The minimum direct gaps of 10 crystals of space group I-4 were calculated with VASP at the PBE0 level and are collected in the table. The crystal structures were relaxed beforehand, with PBEsol. Unlike the other columns, the mean atomic mass needs no calculation. The formula gives it.

| crystal | mean atomic mass (u) | minimum direct gap (eV) |
|---|---|---|
| TiSiO4 | 23.3 | 6.874 |
| LiBePS4 | 25.0 | 4.851 |
| Mg2SiSnN4 | 31.4 | 4.415 |
| SiGe5N8 | 35.9 | 4.466 |
| Mg2SiSnP4 | 39.9 | 3.007 |
| Y2AlGaN4 | 41.3 | 4.725 |
| Mg2SiSnAs4 | 61.9 | 2.508 |
| Ga2CdSe4 | 81.1 | 3.077 |
| Mg2SiSnSb4 | 85.3 | 2.037 |
| GaInCu2Te4 | 102.8 | 1.769 |

Now compare mean atomic mass and minimum direct gap. Crystals with a higher mean atomic mass mostly have a smaller minimum direct gap. This is a tendency, not a strict rule. Here is a case that breaks the rule. Y2AlGaN4 has a mean atomic mass of 41.3 u, Mg2SiSnN4 one of 31.4 u. So the mean atomic mass is higher for Y2AlGaN4. Its minimum direct gap is 4.725 eV, though, and that is larger than 4.415 eV for Mg2SiSnN4. In this set, TiSiO4 has the largest minimum direct gap: 6.874 eV. GaInCu2Te4 lies at the other end, with 1.769 eV. The values Mg2SiSnN4 4.415 eV, Mg2SiSnP4 3.007 eV, Mg2SiSnAs4 2.508 eV, Mg2SiSnSb4 2.037 eV form a clean series. Only one element changes, from group member to group member. The minimum direct gap goes down at every step.